# Calculated formation energy and minimum direct gap for crystals of space group P4/mmm that contain bromine

For 11 crystals of space group P4/mmm that contain bromine, formation energy and minimum direct gap were computed with PBEsol, using VASP, and are collected below. Mean atomic mass comes from the chemical formula, not from the calculations.

| crystal | formation energy (eV/atom) | mean atomic mass (u) | minimum direct gap (eV) |
|---|---|---|---|
| In4BrCl3 | −0.74 | 81 | 0.73 |
| K3BaSe2Br | −1.47 | 70 | 1.01 |
| CsPbI2Br | −1.23 | 135 | 1.20 |
| CsNaPb2Br6 | −1.24 | 105 | 1.47 |
| CsPbBr2Cl | −1.44 | 107 | 1.48 |
| KBr2Cl | −1.08 | 59 | 1.54 |
| Cs2YAgBr6 | −1.67 | 94 | 2.12 |
| Na4BrCl3 | −1.66 | 35 | 3.38 |
| K3I2Br | −1.64 | 75 | 3.47 |
| Cs2IBr | −1.79 | 118 | 3.99 |
| CsRbBr2 | −1.86 | 95 | 4.11 |

Of all entries, In4BrCl3 comes out with the highest formation energy (−0.74 eV/atom) and CsRbBr2 with the lowest formation energy (−1.86 eV/atom). Sorting by minimum direct gap roughly reverses the order by formation energy, with a larger minimum direct gap usually meaning a lower formation energy.

Not every pair follows the tendency. The minimum direct gap of KBr2Cl is larger than that of K3BaSe2Br (1.54 eV versus 1.01 eV), while its formation energy of −1.08 eV/atom is higher than the −1.47 eV/atom of K3BaSe2Br. Among the 4 crystals that contain chlorine, the mean formation energy comes to −1.23 eV/atom, while the others have a mean of −1.56 eV/atom.

Caveat: calculations of this kind say nothing about whether each of these crystals can be made. Some exist only on paper.